### Formation energy, density and mean nearest-neighbour distance for a set of crystals of four elements

This table gives calculated values of formation energy, density and mean nearest-neighbour distance for 15 crystals of four elements. The calculations were done with PBE+D3(BJ) in VASP. Unlike the other columns, the mean atomic mass is simply worked out from the formula of each crystal. Whether every one of these crystals can be made is not something these calculations reveal, and some exist only on paper.

| crystal | structure | formation energy (eV/atom) | density (g/cm³) | mean atomic mass (u) | mean nearest-neighbour distance (Å) |
|---|---|---|---|---|---|
| CuSbPI | P3m1 | -0.0532 | 6.129 | 85.80 | 2.652 |
| In4SbAs2P | Amm2 | -0.1120 | 5.387 | 95.23 | 2.626 |
| W3MoTe6S2 | Pm | -0.3084 | 8.878 | 123.10 | 2.587 |
| NbW3Te4S4 | R3m | -0.5387 | 8.539 | 106.92 | 2.522 |
| ZrPtP2I2 | Pm | -0.5784 | 7.148 | 100.34 | 2.615 |
| TaW2MoSe8 | P3m1 | -0.6383 | 8.747 | 106.36 | 2.548 |
| W3SnSeS7 | P3m1 | -0.6399 | 7.191 | 81.14 | 2.462 |
| Ti2AlPd3Cl2 | I-4m2 | -0.6917 | 5.824 | 64.11 | 2.477 |
| ScCuPCl | R3m | -0.7149 | 3.444 | 43.73 | 2.371 |
| TiMo3Se4S4 | Pm | -0.8873 | 5.768 | 64.99 | 2.442 |
| Ti4Te2Se3S3 | Pm | -0.9983 | 5.074 | 64.98 | 2.510 |
| ZrHfP2Cl2 | Pm | -1.1461 | 4.893 | 67.09 | 2.555 |
| Bi4BrCl3O4 | Amm2 | -1.3740 | 7.812 | 90.51 | 2.581 |
| Al2SbAsO8 | P222 | -1.6358 | 3.449 | 31.55 | 1.802 |
| SiGe2SnO8 | P1 | -1.8148 | 3.399 | 35.00 | 1.736 |

In most cases, a crystal whose mean atomic mass is higher also has a higher formation energy. Not every pair follows this. The formation energy of Bi4BrCl3O4 (-1.3740 eV/atom) is lower than that of Ti2AlPd3Cl2 (-0.6917 eV/atom), even though Bi4BrCl3O4 has a higher mean atomic mass, 90.51 u against 64.11 u. Averaged over the 3 crystals that contain oxygen, the formation energy is -1.6082 eV/atom, compared with -0.6089 eV/atom for the remaining crystals. The formation energy ranges from -1.8148 eV/atom for SiGe2SnO8 up to -0.0532 eV/atom for CuSbPI.